### Crystals of space group Pbam that contain carbon, calculated volume per atom, lattice parameter c and formation energy

Below are the volume per atom, lattice parameter c and formation energy of 9 crystals of space group Pbam that contain carbon. The values come from PBE calculations done in VASP, not from measurement. The mean atomic mass is not a result of the calculations. It follows directly from the formula.

<table>
<tr><th>crystal</th><th>volume per atom (Å³)</th><th>c (Å)</th><th>mean atomic mass (u)</th><th>formation energy (eV/atom)</th></tr>
<tr><td>KCO2</td><td>15.1</td><td>3.503</td><td>20.8</td><td>-1.603</td></tr>
<tr><td>HoCrB3C</td><td>9.4</td><td>3.546</td><td>43.6</td><td>-0.476</td></tr>
<tr><td>HoMnB3C</td><td>9.1</td><td>3.459</td><td>44.1</td><td>-0.447</td></tr>
<tr><td>V2MnC2</td><td>8.8</td><td>3.068</td><td>36.2</td><td>-0.194</td></tr>
<tr><td>Sc2Cr5C4</td><td>9.9</td><td>2.957</td><td>36.2</td><td>-0.018</td></tr>
<tr><td>Li2Mn3C2</td><td>9.1</td><td>2.677</td><td>29.0</td><td>0.064</td></tr>
<tr><td>Nd2MnRu4C4</td><td>12.6</td><td>3.024</td><td>72.3</td><td>0.230</td></tr>
<tr><td>DyVC4</td><td>9.5</td><td>3.015</td><td>43.6</td><td>0.306</td></tr>
<tr><td>HoVC4</td><td>9.4</td><td>3.007</td><td>44.0</td><td>0.306</td></tr>
</table>

Of all entries, KCO2 has the largest volume per atom (15.1 Å³), while V2MnC2 has the smallest (8.8 Å³). Sorting by the lattice parameter c does not put the volume per atom in any recognisable order here. Compare Nd2MnRu4C4 (lattice parameter c 3.024 Å, volume per atom 12.6 Å³) with HoVC4 (lattice parameter c 3.007 Å, volume per atom 9.4 Å³): close in the first, clearly apart in the second.